**Computed mean nearest-neighbour distance and surface energy of selected films with (10-10) faces that contain platinum**

The following entries cover 7 films with (10-10) faces that contain platinum. Their mean nearest-neighbour distance and surface energy are calculated values, obtained with PET-MAD-S 1.6 in UPET.

| crystal | crystal structure | film | mean nearest-neighbour distance (Å) | surface energy (J/m²) |
|---|---|---|---|---|
| LaInPt(10-10) | P-62m | 20.2 Å | 2.91 | 1.167 |
| PtPb(10-10) | NiAs type | 11.4 Å | 2.78 | 0.704 |
| Pt(10-10) | hcp | 12.0 Å | 2.73 | 1.143 |
| AuPt(10-10) | R-3m | 5.7 Å | 2.72 | 1.431 |
| PtIr(10-10) | R-3m | 5.5 Å | 2.62 | 2.239 |
| CuPt(10-10) | R-3m | 4.7 Å | 2.51 | 2.090 |
| Al6CuPt2(10-10) | P-3m1 | 10.8 Å | 2.46 | 1.679 |

At one end of the range stands PtIr(10-10), with a surface energy of 2.239 J/m². At the other stands PtPb(10-10), with 0.704 J/m². Crystals with a larger mean nearest-neighbour distance tend to have a lower surface energy, although the relation is not strict. The tendency does not hold for PtIr(10-10) and Al6CuPt2(10-10). With a mean nearest-neighbour distance of 2.62 Å, PtIr(10-10) exceeds Al6CuPt2(10-10) (2.46 Å), while its surface energy of 2.239 J/m² is higher than the 1.679 J/m² of Al6CuPt2(10-10).